Point defects in crystals that contain oxygen: maximum atomic spin moment, maximum shift of a host atom and defect formation energy

The following maximum atomic spin moment, maximum shift of a host atom and defect formation energy values were obtained from VASP calculations with PBE. The set comprised 18 point defects in crystals that contain oxygen.

| crystal | crystal structure | defect | max. spin moment of an atom (μB) | max. shift of a host atom (Å) | defect formation energy (eV) |
|---|---|---|---|---|---|
| Mg2TiGeO6 | R3 | Mg-on-Ti antisite, cell of 40 atoms | 0.179 | 0.112 | 6.345 |
| Zn2Ni3O8 | P6_3mc | Zn vacancy (4-fold site), cell of 25 atoms | 0.266 | 0.046 | 4.586 |
| Mg2SiO4 | spinel | Mg vacancy, cell of 55 atoms | 0.188 | 0.144 | 7.896 |
| Mg2Cd3O5 | C2/m | Mg vacancy, cell of 29 atoms | 0.162 | 0.302 | 6.860 |
| Al3GaO6 | R3 | Ga vacancy, cell of 39 atoms | 0.411 | 0.237 | 8.388 |
| Zn2SnO4 | spinel | Sn vacancy, cell of 27 atoms | 0.604 | 0.247 | 8.347 |
| YTaO4 | P2/c | Li interstitial, cell of 25 atoms | 0.305 | 0.243 | 0.968 |
| MgIn2O4 | spinel | In vacancy, cell of 27 atoms | 0.379 | 0.248 | 7.888 |
| TiSiN2O | Cc | Li interstitial, cell of 31 atoms | 0.294 | 0.301 | -0.775 |
| CeO2 | fluorite | O vacancy, cell of 23 atoms | 0.290 | 0.189 | -1.687 |
| LiTiFeO4 | Imm2 | Ti-on-Fe antisite, cell of 28 atoms | 3.692 | 0.097 | -4.965 |
| AlCo2O4 | Imma | Co-on-Al antisite, cell of 28 atoms | 2.424 | 0.027 | 4.619 |
| Li16Nb2N8O | R-3 | Li vacancy (next to 5 Li, 3 N and 1 O), cell of 26 atoms | 0.123 | 0.411 | 2.398 |
| Ta2O5 | C2/m | Ta vacancy, cell of 27 atoms | 1.113 | 0.794 | 8.110 |
| MgZnGe2O6 | R3 | Mg vacancy, cell of 39 atoms | 0.157 | 0.188 | 8.741 |
| LiTaNbAgO6 | C2 | Nb interstitial, cell of 31 atoms | 0.441 | 0.546 | 1.870 |
| SnSiO4 | I4_1/amd | Si vacancy, cell of 35 atoms | 0.696 | 0.093 | 14.023 |
| LaYAl2O6 | R32 | Al vacancy, cell of 39 atoms | 0.363 | 0.608 | 11.596 |

The maximum atomic spin moment did not follow the maximum shift of a host atom in any evident way. Defect energies were computed for neutral defects, with atoms exchanged against the pure elements.